Computed mean nearest-neighbour distance and formation energy for crystals that contain bromine

For 16 crystals that contain bromine I ran SevenNet-l3i5 calculations in SevenNet to get the mean nearest-neighbour distance and formation energy. The values are in the table. The mean atomic mass is fixed by the formula, so it is not part of the calculated results.

| crystal | mean atomic mass (u) | mean nearest-neighbour distance (Å) | formation energy (eV/atom) |
|---|---|---|---|
| CsPbIBr2 (P4/mmm) | 125 | 3.294 | -1.297 |
| Cs2ZrI3Br3 (R3m) | 109 | 3.059 | -1.579 |
| CoHgAsBr (P3m1) | 104 | 2.383 | -0.039 |
| Cs3BiSbBr9 (P3m1) | 103 | 3.057 | -1.329 |
| La3Se4Br (C2/m) | 102 | 2.917 | -1.934 |
| Ba2AsPBr2 (P1) | 90 | 2.830 | -1.022 |
| CsFeBr4 (P4/mmm) | 85 | 2.714 | -0.883 |
| K2ReBr6 (Fm-3m) | 83 | 2.810 | -1.077 |
| SnBrCl (P4/nmm) | 78 | 3.083 | -0.900 |
| RbFeBr4 (P4/mmm) | 77 | 2.705 | -0.846 |
| MoSBr (F-43m) | 69 | 2.502 | -0.831 |
| RbK2Ti3P3Br6 (P-62m) | 59 | 2.670 | -1.169 |
| Ca6As2Br3Cl3 (P-4m2) | 53 | 2.892 | -1.930 |
| KS3Br (R3m) | 43 | 2.530 | -0.293 |
| ScV2BrN2 (P-6m2) | 42 | 2.140 | -0.870 |
| CsBrF6 (R-3) | 41 | 2.069 | -1.608 |

I get the smallest mean nearest-neighbour distance for CsBrF6 (2.069 Å) and the largest mean nearest-neighbour distance for CsPbIBr2 (3.294 Å). On the whole the mean atomic mass goes up with the mean nearest-neighbour distance, with some exceptions. Compare Ca6As2Br3Cl3 and CoHgAsBr. The mean nearest-neighbour distance of Ca6As2Br3Cl3 is larger (2.892 Å against 2.383 Å), and still its mean atomic mass is lower (53 u against 104 u). For La3Se4Br and Ca6As2Br3Cl3 the mean nearest-neighbour distance is almost the same (2.917 Å, 2.892 Å). The mean atomic mass is not: 102 u for La3Se4Br, 53 u for Ca6As2Br3Cl3.